## Calculated density, volume per atom and formation energy for crystals of space group R-3m

Values of density, volume per atom and formation energy for 7 crystals of space group R-3m follow. They were calculated with r2SCAN in the unnamed code. The mean atomic mass is not calculated but follows from the formula.

| crystal | mean atomic mass (u) | density (g/cm³) | volume per atom (Å³) | formation energy (eV/atom) |
|---|---|---|---|---|
| InAg2 | 110 | 9.4 | 19.42 | 0.03 |
| CsTe2Se6 | 96 | 4.4 | 35.81 | −0.09 |
| InAgSeS | 83 | 6.5 | 21.25 | −0.50 |
| Lu2Zn17 | 77 | 8.4 | 15.15 | −0.23 |
| Ga2TeS | 75 | 5.8 | 21.43 | −0.27 |
| NaBiS2 | 74 | 5.1 | 23.90 | −0.90 |
| La2Mg17 | 36 | 2.4 | 24.75 | −0.09 |

Crystals with a higher density mostly have a smaller volume per atom. The trend does not hold for InAg2 and Lu2Zn17. InAg2 has the higher density, 9.4 g/cm³ against 8.4 g/cm³, but its volume per atom is larger, 19.42 Å³ against 15.15 Å³.

Although its volume per atom is larger, InAg2 is the denser of the two. Its mean atomic mass, 110 u against 77 u for Lu2Zn17, accounts for this. The volume per atom is largest for CsTe2Se6 (35.81 Å³) and smallest for Lu2Zn17 (15.15 Å³).